What follows is a table of minimum direct gaps for 14 crystals that contain germanium, computed with SIESTA 5.4.2 at the PBEsol+D3 level. The geometries come from an earlier relaxation with PBEsol and were kept as they were for the present calculations. No calculation is needed for the mean atomic mass, which is obtained from the composition given by the formula.

| crystal | structure | mean atomic mass (u) | minimum direct gap (eV) |
|---|---|---|---|
| Cs2Ge2Br3Cl3 | P-4m2 | 75.7 | 0.413 |
| Ge5PbC6 | P3m1 | 53.5 | 1.297 |
| ZnGeN2 | Pna2_1 | 41.5 | 1.966 |
| Ge3N4 | Fd-3m | 39.1 | 2.071 |
| SiGeSn2O8 | I-4 | 38.8 | 1.428 |
| ZnGeO3 | R3c | 37.2 | 1.647 |
| SiGe5N8 | R-3m | 35.9 | 2.070 |
| GeO2 | P6_222 | 34.9 | 3.066 |
| Si2GeSnO8 | Cmm2 | 31.3 | 2.188 |
| Ge2CO6 | C222 | 28.1 | 3.325 |
| SiGeO4 | P2_1/c | 27.5 | 2.802 |
| Si2GeN4 | P2_1/m | 26.4 | 3.786 |
| Mg4SiGeO8 | P3m1 | 23.3 | 3.903 |
| Li2GeO3 | Cmc2_1 | 22.4 | 3.760 |

Across the table, crystals with a higher mean atomic mass tend to have a smaller minimum direct gap, although the trend is not strict. Set against SiGeSn2O8, ZnGeN2 breaks the pattern: with 41.5 u its mean atomic mass is higher than the 38.8 u of SiGeSn2O8, but with 1.966 eV its minimum direct gap is larger than the 1.428 eV of SiGeSn2O8. In addition, the data set shows Ge3N4 with a higher mean atomic mass than ZnGeO3 (39.1 u and 37.2 u, respectively), and Ge3N4 still ends up with a larger minimum direct gap, 2.071 eV as opposed to 1.647 eV. Among the crystals listed, the largest minimum direct gap belongs to Mg4SiGeO8 (3.903 eV) and the smallest minimum direct gap to Cs2Ge2Br3Cl3 (0.413 eV).